We run PET-OMat-S calculations in UPET on 7 crystals of space group I-42m that contain platinum and collect their lattice parameter c and volume per atom in the table below. Unlike the other columns, the mean atomic mass follows from the formula rather than from the calculations.

```
crystal        mean atomic mass (u)   c (Å)  volume per atom (Å³)
Zn2Al2Pd5Pt7                 130.15  15.559                15.009
Li2Cd2Pd7Pt5                 122.44  15.836                15.495
Fe2Co6Ni6PdPt                 69.93  14.223                11.553
Mn2Fe2Ni7Pt5                 100.49  14.922                12.870
Pd4PtRuSi6                    74.20  15.021                16.095
Ni4PtRuSi6                    58.29  11.668                13.734
Co4PtRuSi6                    58.37  11.370                13.510
```

If we scan the lattice parameter c column, Li2Cd2Pd7Pt5 comes out on top and Co4PtRuSi6 ends up at the bottom. If we compare any two crystals, the one with the higher mean atomic mass most often has the larger lattice parameter c as well.

Zn2Al2Pd5Pt7 breaks this: its mean atomic mass is 130.15 u against 122.44 u for Li2Cd2Pd7Pt5, so it has the higher mean atomic mass, yet its lattice parameter c of 15.559 Å is smaller than the 15.836 Å of Li2Cd2Pd7Pt5. We get a mean lattice parameter c of 15.160 Å for the 4 crystals that contain palladium and 12.653 Å for all the others.